Computed substitution energy and change in volume per atom for a set of carbon-doped crystals

This entry collects substitution energy and change in volume per atom for 13 carbon-doped crystals. The values come from PET-OMat-S calculations carried out in UPET.

| crystal | crystal structure | defect | substitution energy (eV) | change in volume (%) |
|---|---|---|---|---|
| YScAl4N6 | Cm | C-doped, cell of 36 atoms | 4.29 | 0.92 |
| Sc4InN5 | C2/m | C-doped, cell of 30 atoms | 3.32 | 0.81 |
| YSc4N5 | R-3m | C-doped, cell of 30 atoms | 3.75 | 0.75 |
| BN | zinc blende | C-doped, cell of 54 atoms | 4.16 | 0.72 |
| HfTi7N4 | Amm2 | C-doped, cell of 24 atoms | 1.94 | 0.64 |
| GaInN2 | P3m1 | C-doped, cell of 36 atoms | 2.76 | 0.59 |
| LaTaN2O | Fmmm | C-doped, cell of 30 atoms | 3.35 | 0.59 |
| Zr2InN | P6_3/mmc | C-doped, cell of 32 atoms | 1.32 | 0.53 |
| ZrHfN2 | P4/mmm | C-doped, cell of 32 atoms | 1.40 | 0.51 |
| TaNb4N5 | P-6m2 | C-doped, cell of 40 atoms | 1.38 | 0.26 |
| WMo3N4 | P-3m1 | C-doped, cell of 32 atoms | 0.29 | 0.19 |
| Si4Ge5Pb | I-4m2 | C-doped, cell of 50 atoms | 1.45 | −2.85 |
| Si3Ge4Sn | Amm2 | C-doped, cell of 32 atoms | 0.86 | −4.20 |

On the whole, the change in volume per atom tends to be larger where the substitution energy is higher. The tendency does not hold for C-doped Si4Ge5Pb and C-doped Zr2InN. Although C-doped Si4Ge5Pb has a higher substitution energy (1.45 eV, against 1.32 eV for C-doped Zr2InN), its change in volume per atom of −2.85 % is smaller than the 0.53 % of C-doped Zr2InN. Likewise, C-doped BN has a higher substitution energy than C-doped Sc4InN5 (4.16 eV and 3.32 eV respectively), although its change in volume per atom, 0.72 %, is smaller than the 0.81 % found for C-doped Sc4InN5. Of the crystals listed, C-doped YScAl4N6 has the largest change in volume per atom (0.92 %) and C-doped Si3Ge4Sn the smallest (−4.20 %).

These are neutral defects, with energies calculated for atoms exchanged with the pure elements.